**Films with (010) faces and their computed work function and surface energy**

Here we have 21 films with (010) faces. Their work function and surface energy were computed with PBEsol, using SIESTA.

<table>
<tr><th>crystal</th><th>crystal structure</th><th>film</th><th>work function (eV)</th><th>surface energy (J/m²)</th></tr>
<tr><td>HfNb2CN2(010)</td><td>Imm2</td><td>4.4 Å</td><td>2.77</td><td>1.8</td></tr>
<tr><td>PtSi(010)</td><td>Pnma</td><td>10.8 Å</td><td>4.89</td><td>1.8</td></tr>
<tr><td>Y2Al3SiSn(010)</td><td>Cm</td><td>8.2 Å</td><td>3.76</td><td>1.3</td></tr>
<tr><td>Al2RuN3(010)</td><td>Pmmn</td><td>8.3 Å</td><td>3.93</td><td>1.6</td></tr>
<tr><td>TiPtSi(010)</td><td>Pnma</td><td>5.7 Å</td><td>4.42</td><td>2.7</td></tr>
<tr><td>TiSi2(010)</td><td>Fddd</td><td>10.2 Å</td><td>4.50</td><td>2.3</td></tr>
<tr><td>InS(010)</td><td>Pnnm</td><td>10.7 Å</td><td>4.25</td><td>0.7</td></tr>
<tr><td>FeCoNi(010)</td><td>Imm2</td><td>8.8 Å</td><td>4.47</td><td>3.0</td></tr>
<tr><td>Ta2WCN2(010)</td><td>Amm2</td><td>13.2 Å</td><td>3.82</td><td>3.8</td></tr>
<tr><td>HfTa2Nb2C5(010)</td><td>Imm2</td><td>6.7 Å</td><td>3.37</td><td>1.8</td></tr>
<tr><td>Ta3As2P(010)</td><td>Imm2</td><td>15.2 Å</td><td>4.50</td><td>2.9</td></tr>
<tr><td>HfPtSi2(010)</td><td>Pmn2_1</td><td>22.8 Å</td><td>3.52</td><td>2.1</td></tr>
<tr><td>SiGe2C(010)</td><td>Cm</td><td>7.9 Å</td><td>4.67</td><td>1.1</td></tr>
<tr><td>Ta3CN2(010)</td><td>Cm</td><td>5.9 Å</td><td>4.07</td><td>3.4</td></tr>
<tr><td>NiPtSi2(010)</td><td>Pmc2_1</td><td>17.3 Å</td><td>4.66</td><td>2.5</td></tr>
<tr><td>In2Sn(010)</td><td>C2/m</td><td>8.4 Å</td><td>3.76</td><td>0.6</td></tr>
<tr><td>OsSe2(010)</td><td>Pnnm</td><td>8.9 Å</td><td>4.90</td><td>1.4</td></tr>
<tr><td>ZrTiSi2(010)</td><td>P2_1/m</td><td>3.7 Å</td><td>3.81</td><td>2.2</td></tr>
<tr><td>Ni2SiGe(010)</td><td>Pmn2_1</td><td>5.2 Å</td><td>4.58</td><td>2.0</td></tr>
<tr><td>Sc3CoC4(010)</td><td>Immm</td><td>6.4 Å</td><td>3.74</td><td>2.9</td></tr>
<tr><td>Mn2GaB(010)</td><td>Pmn2_1</td><td>19.4 Å</td><td>4.28</td><td>1.8</td></tr>
</table>

Knowing the work function of a crystal here tells you little about its surface energy. For the surface energy, the extremes are Ta2WCN2(010) (3.8 J/m²) and In2Sn(010) (0.6 J/m²). If we split the table, the 4 crystals that contain tantalum average 3.0 J/m² in surface energy, the remaining ones 1.9 J/m².